The table below gives density and volume per atom for 13 crystals of two elements, calculated with RPBE+D3 using VASP 6.6.1. No calculation went into the mean atomic mass. It is derived from the formula of each crystal.

```
crystal    structure  density (g/cm³)  volume per atom (Å³)  mean atomic mass (u)
PdBi2           C2/m            11.33                 25.62                174.79
GaAs     zinc blende             5.13                 23.40                 72.32
Au2Pb    cubic Laves            14.52                 22.91                200.38
TaSe2      CdI2 type             8.38                 22.37                112.96
TiSe2      CdI2 type             5.12                 22.23                 68.60
MoSe2       P6_3/mmc             6.74                 20.85                 84.63
TaS2        P6_3/mmc             6.98                 19.43                 81.69
MnPt          P4/mmm            13.68                 15.18                125.01
CdO        rock salt             7.59                 14.04                 64.20
Nb2N           P-3m1             8.20                 13.49                 66.61
SnO2          rutile             6.61                 12.62                 50.24
TiO2        P4_2/mnm             4.14                 10.67                 26.62
BN               R3m             2.30                  8.97                 12.41
```

Of the crystals listed, Au2Pb has the highest density (14.52 g/cm³) and BN the lowest (2.30 g/cm³). Across the table, a higher density tends to go with a higher mean atomic mass. Compare CdO with GaAs. Although CdO has the higher density (7.59 g/cm³, against 5.13 g/cm³), its mean atomic mass of 64.20 u is lower than the 72.32 u of GaAs. The lower density of GaAs comes from the space its atoms occupy. Its volume per atom is 23.40 Å³, while for CdO it is 14.04 Å³, and this outweighs the heavier atoms of GaAs.